A table of point defects in crystals that contain antimony: maximum shift of a host atom and outward shift of the neighbours

What follows is a set of 19 point defects in crystals that contain antimony, with the maximum shift of a host atom and outward shift of the neighbours of each worked out by calculation with r2SCAN in VASP.

| crystal | crystal structure | defect | max. shift of a host atom (Å) | mean outward shift of neighbours (Å) |
|---|---|---|---|---|
| Ga5InSbAs5 | P3m1 | Sb-on-Ga antisite (site 5 of 5), cell of 36 atoms | 0.31 | 0.27 |
| In2SbP | P3m1 | Sb-on-P antisite, cell of 36 atoms | 0.24 | 0.19 |
| Al3SbAs2 | P3m1 | Al vacancy (site 3 of 6), cell of 35 atoms | 0.13 | 0.03 |
| Ga2In3Sb2As3 | R3m | In-on-Sb antisite (next to 3 Ga and 1 In), cell of 30 atoms | 0.05 | -0.03 |
| Al2Ga3Sb3As2 | R3m | Sb-on-Al antisite (next to 4 Sb), cell of 30 atoms | 0.38 | 0.25 |
| Ge2Sb2Te5 | Cm | Sb-on-Te antisite (site 2 of 5), cell of 36 atoms | 0.07 | -0.03 |
| Al3Sb2As | Imm2 | Al vacancy (next to 1 As and 3 Sb), cell of 29 atoms | 0.33 | -0.20 |
| Y3Au3Sb4 | I-43d | Au-on-Sb antisite, cell of 40 atoms | 0.10 | 0.06 |
| InTlSb4 | P6/mmm | Sb-on-Tl antisite, cell of 36 atoms | 0.19 | -0.05 |
| Al2InSb3 | Cm | Al-on-In antisite (site 2 of 2), cell of 24 atoms | 0.12 | -0.11 |
| In4Sb3P | Pmm2 | In vacancy (next to 4 Sb), cell of 31 atoms | 0.47 | -0.47 |
| PtSb2 | Pa-3 | Pt vacancy, cell of 23 atoms | 0.12 | -0.09 |
| GaIn2Sb3 | Imm2 | Ga vacancy, cell of 29 atoms | 0.34 | -0.28 |
| IrSb3 | Im-3 | Ir-on-Sb antisite, cell of 32 atoms | 0.27 | -0.13 |
| Ge3Sb2Te3Se3 | Cm | Sb vacancy (6-fold site), cell of 32 atoms | 0.43 | 0.06 |
| CaCuSb | P6_3/mmc | Sb vacancy, cell of 23 atoms | 0.06 | -0.05 |
| Ga3SbAs2 | Cm | Sb-on-As antisite (site 1 of 4), cell of 36 atoms | 0.15 | 0.13 |
| InB4Sb4P | I-4 | Sb vacancy, cell of 29 atoms | 2.45 | 0.01 |
| InAlSb2 | P3m1 | Sb vacancy (next to 1 Al and 3 In), cell of 35 atoms | 0.60 | -0.28 |

For maximum shift of a host atom, the Sb vacancy in InB4Sb4P sits at the upper end of the table with 2.45 Å and the In-on-Sb antisite in Ga2In3Sb2As3 at the lower end with 0.05 Å. Plotting the outward shift of the neighbours against the maximum shift of a host atom for these crystals would give a scatter with no clear trend. The 3 crystals that contain phosphorus have a mean maximum shift of a host atom of 1.05 Å, against 0.23 Å for the rest.